### A table of formation energies for crystals that contain indium

Collected here are the formation energies of 16 crystals that contain indium, as obtained from PBE calculations in Quantum ESPRESSO. Unlike the other columns, the mean atomic mass is not calculated but follows directly from the formula.

| crystal | formation energy (eV/atom) | mean atomic mass (u) |
|---|---|---|
| InCd3 (R-3m) | 0.02 | 113 |
| AlInCu2Pt2 (P-6m2) | -0.37 | 110 |
| AlGaIn3Sb5 (Cm) | -0.13 | 105 |
| Ga2In2SbAs3 (Cm) | -0.22 | 89 |
| InAgSeS (I2_12_12_1) | -0.43 | 83 |
| GaIn2AsP2 (Imm2) | -0.28 | 73 |
| AlIn (Fd-3m) | 0.19 | 71 |
| HfInN2F (P-6m2) | -0.83 | 68 |
| Ga5In3SbAsP6 (Cm) | -0.28 | 67 |
| InFe2Co4Ge (R-3m) | -0.04 | 67 |
| In2Cd2O5 (P6_3/mmc) | -1.27 | 59 |
| Sc3GaIn2N6 (P31m) | -0.87 | 43 |
| InCuH2O2 (P-4m2) | -0.51 | 35 |
| Al2In2SiO8 (C2/m) | -2.20 | 34 |
| ScAl2InO6 (R3) | -2.67 | 31 |
| InCuC2O6 (R-3) | -1.22 | 30 |

AlIn has the highest formation energy in the table, 0.19 eV/atom, and ScAl2InO6 the lowest formation energy, -2.67 eV/atom. A tendency can be seen for the mean atomic mass to be higher in crystals whose formation energy is higher.

Against this trend, AlIn has a higher formation energy than AlInCu2Pt2 (0.19 eV/atom and -0.37 eV/atom), but a mean atomic mass that is lower, 71 u as opposed to 110 u. A mean formation energy of -1.57 eV/atom is found for the 5 crystals that contain oxygen, compared with -0.29 eV/atom for the others.